## Films with (100) faces: density of states near the Fermi level and maximum atomic spin moment

Here are the density of states near the Fermi level and maximum atomic spin moment of 10 films with (100) faces, as obtained from PBEsol calculations with Quantum ESPRESSO.

```
crystal,crystal structure,film,DOS within 0.2 eV of the Fermi level (states/eV per atom),max. spin moment of an atom (μB)
MnP(100),–,"8 Å, P at the surface",0.854,2.1
FeNi3(100),Pmmn,4.0 Å,1.259,2.9
Mn3CuAs2(100),–,"7 Å, Cu at the surface",0.667,3.1
Fe2Co5(100),C2/m,4.1 Å,0.928,2.8
FeNi4(100),–,"7 Å, Ni at the surface",1.387,2.8
MnCu2Sn(100),Ama2,8.5 Å,0.728,3.6
NiCu(100),C2/m,6.2 Å,1.117,0.6
NbVO4(100),I-4m2,7.7 Å,0.535,1.3
NbVSe4(100),Cmmm,8.7 Å,0.490,1.2
VRh2Sn(100),I4/mmm,4.0 Å,0.939,0.0
```

I could not find a consistent link between the density of states near the Fermi level and the maximum atomic spin moment in these data. Averaged over the 3 entries that contain nickel, the density of states near the Fermi level is 1.254 states/eV per atom. The remaining crystals average 0.734 states/eV per atom.